Table of crystals of space group C2/m with formation energies

Here are 10 crystals of space group C2/m with their formation energies. These values come from r2SCAN+D3(BJ) calculations run in VASP. Only the mean atomic mass is not a result of the calculations, since it is just the formula weight divided by the number of atoms.

| crystal | mean atomic mass (u) | formation energy (eV/atom) |
|---|---|---|
| HfTaNb2S8 | 66.8 | −1.3928 |
| Hf2PtS6 | 82.7 | −1.3798 |
| InSbS3 | 66.6 | −0.5384 |
| MoTeSe | 100.8 | −0.5156 |
| SnSeS | 76.6 | −0.5024 |
| Bi4Te3Se3 | 145.6 | −0.3422 |
| Sb2S3 | 67.9 | −0.3348 |
| Sb2TeSe2 | 105.8 | −0.2385 |
| PdBi2 | 174.8 | −0.2059 |
| SbAsTe3 | 115.9 | −0.0441 |

- There is a general tendency for the mean atomic mass to be higher when the formation energy is higher, but it is a tendency, not a strict rule.
- For Sb2S3 and MoTeSe, the formation energy is −0.3348 eV/atom and −0.5156 eV/atom, and the mean atomic mass is 67.9 u and 100.8 u. Here the crystal with the higher formation energy has the lower mean atomic mass, against the tendency.
- Likewise, Sb2TeSe2 does not follow the pattern when compared with Bi4Te3Se3. Its formation energy is higher, at −0.2385 eV/atom against −0.3422 eV/atom, while its mean atomic mass, at 105.8 u, is lower than that of Bi4Te3Se3, which is 145.6 u.
- The formation energy ranges from −1.3928 eV/atom for HfTaNb2S8 up to −0.0441 eV/atom for SbAsTe3.
- Among the 5 crystals that contain sulfur, the mean formation energy is −0.8296 eV/atom. The remaining crystals give −0.2693 eV/atom.